Calculations with revPBE+D3(BJ), run in CP2K 2026.2, supply the minimum direct gap and effective hole mass of the 10 crystals of four elements in the table. Before these calculations, the crystal structures had been relaxed with PBE. The calculations play no part in the mean atomic mass, which the formula already gives.

| crystal | mean atomic mass (u) | minimum direct gap (eV) | hole mass (mₑ) |
|---|---|---|---|
| SrCdTeO (Cmcm) | 86 | 0.4 | 0.189 |
| AlGa2BAs4 (Pm) | 60 | 0.6 | 0.122 |
| Na5SrCaP3 (I-4m2) | 34 | 0.9 | 0.842 |
| Al2GaIn2P5 (R3m) | 51 | 1.0 | 0.242 |
| AlGaIn3P5 (Cm) | 60 | 1.0 | 0.188 |
| MgZnCd2Te4 (Cm) | 103 | 1.1 | 0.231 |
| SrZnTeO (Cmcm) | 74 | 1.4 | 0.323 |
| GaInSn2O6 (R3) | 52 | 1.5 | 1.968 |
| SrMgTeO (Cmcm) | 64 | 1.8 | 0.531 |
| LiGaSn2O6 (R3) | 41 | 2.0 | 2.066 |

The minimum direct gap and the effective hole mass mostly rise together in this table. Compare MgZnCd2Te4 with Na5SrCaP3: the minimum direct gap of MgZnCd2Te4, 1.1 eV, exceeds that of Na5SrCaP3, 0.9 eV, yet the effective hole mass of MgZnCd2Te4, 0.231 mₑ, is smaller than the 0.842 mₑ of Na5SrCaP3. The 5 crystals that contain oxygen have a mean minimum direct gap of 1.4 eV, the others one of 0.9 eV. LiGaSn2O6 has the largest minimum direct gap in the table, 2.0 eV, and SrCdTeO the smallest, 0.4 eV.

Whether all of these crystals can be made is a question that calculations of this kind do not answer, and some of them exist only on paper.